For 6 cadmium-doped crystals, the maximum atomic spin moment, distance to the site's neighbours, maximum gap near the Fermi level and change in volume per atom were calculated with PBEsol in GPAW 26.7.0. The results are listed in the table below.

```
crystal   crystal structure                                                             defect  max. spin moment of an atom (μB)  mean distance to neighbours (Å)  max. gap near the Fermi level (eV)  change in volume (%)
AlN             zinc blende                                         Cd-doped, cell of 32 atoms                             0.059                            2.159                                 3.0                 2.591
Sr3AlO4F             I4/mcm                                         Cd-doped, cell of 36 atoms                             0.122                            2.083                                 3.5                 3.189
In2O3                  R-3c                                         Cd-doped, cell of 30 atoms                             0.097                            2.258                                 0.8                 0.575
LaYAl2O6                R32                                         Cd-doped, cell of 40 atoms                             0.119                            2.144                                 4.4                 4.066
LiCl                   R-3m  Cd-doped, +1% biaxial strain in the (111) plane, cell of 32 atoms                             0.261                            2.766                                 3.8                 2.810
AlF3                   Cmcm                                         Cd-doped, cell of 24 atoms                             0.182                            2.115                                 6.4                 4.181
```

- With some exceptions, the crystals with larger maximum gaps near the Fermi level are also those with larger changes in volume per atom.
- Cd-doped LiCl and Cd-doped Sr3AlO4F run against this tendency. Although the maximum gap near the Fermi level of Cd-doped LiCl is larger, 3.8 eV as against 3.5 eV, its change in volume per atom (2.810 %) is smaller than that of Cd-doped Sr3AlO4F (3.189 %).
- Cd-doped AlF3 has the largest maximum gap near the Fermi level in the table (6.4 eV). The smallest maximum gap near the Fermi level is found for Cd-doped In2O3 (0.8 eV).